# Crystals of space group P4/mmm: density, mean nearest-neighbour distance and lattice parameter c

The table lists the density, mean nearest-neighbour distance and lattice parameter c of 9 crystals of space group P4/mmm, calculated with r2SCAN+SOC in VASP 6.6.1. Unlike the calculated properties, the mean atomic mass requires nothing beyond the formula.

```
crystal     mean atomic mass (u)  density (g/cm³)  mean nearest-neighbour distance (Å)  c (Å)
SnPbTe2                      145             7.18                                3.227   6.46
Pb2SeS                       131             7.85                                3.028   6.06
Sn3PbSe3S                    104             6.42                                2.993   5.99
Sn3PbSe2S2                    98             6.20                                2.970   5.94
Sn3PbSeS3                     92             5.99                                2.945   5.90
Nb2CuRu                       88             9.32                                2.734   6.86
Al2CuRu                       55             6.91                                2.566   5.67
Sc2AlInN4                     36             5.36                                2.106   8.92
Sc2AlGaN4                     30             4.88                                2.141   8.74
```

SnPbTe2 has the largest mean nearest-neighbour distance in the table (3.227 Å). The smallest mean nearest-neighbour distance is found for Sc2AlInN4 (2.106 Å). As a rule, a larger mean nearest-neighbour distance goes with a higher mean atomic mass, though not in every case. Compare Sc2AlGaN4 (mean nearest-neighbour distance 2.141 Å, mean atomic mass 30 u) with Sc2AlInN4 (mean nearest-neighbour distance 2.106 Å, mean atomic mass 36 u). The mean nearest-neighbour distance is larger for Sc2AlGaN4, but the mean atomic mass is lower, contrary to the tendency.